Listed below are 9 crystals of space group C2/m and their density, band gap and formation energy, each computed in CP2K with PBE+D4.

| crystal | density (g/cm³) | band gap (eV) | formation energy (eV/atom) |
|---|---|---|---|
| NaLiCO3 | 2.3 | 4.40 | −1.749 |
| Na2CO3 | 2.5 | 4.01 | −1.764 |
| AgBiCl4 | 4.6 | 1.69 | −0.890 |
| AuBiCl4 | 5.3 | 1.09 | −0.661 |
| CuBiCl4 | 4.5 | 0.69 | −0.790 |
| Sb2S3 | 4.7 | 0.52 | −0.320 |
| As2Te2Se | 6.2 | 0.00 | 0.010 |
| In3Au5O4 | 9.8 | 0.00 | −0.148 |
| Sb2Se3 | 6.0 | 0.00 | −0.212 |

An inverse relation between band gap and formation energy is observed: a larger band gap mostly goes with a lower formation energy. A counterexample is NaLiCO3, whose band gap (4.40 eV) is larger than that of Na2CO3 (4.01 eV) but whose formation energy (−1.749 eV/atom) is higher than the value for Na2CO3 (−1.764 eV/atom). In CuBiCl4 0.69 eV, AgBiCl4 1.69 eV, AuBiCl4 1.09 eV, where one element is exchanged for successive members of the same group, the band gap follows no consistent direction.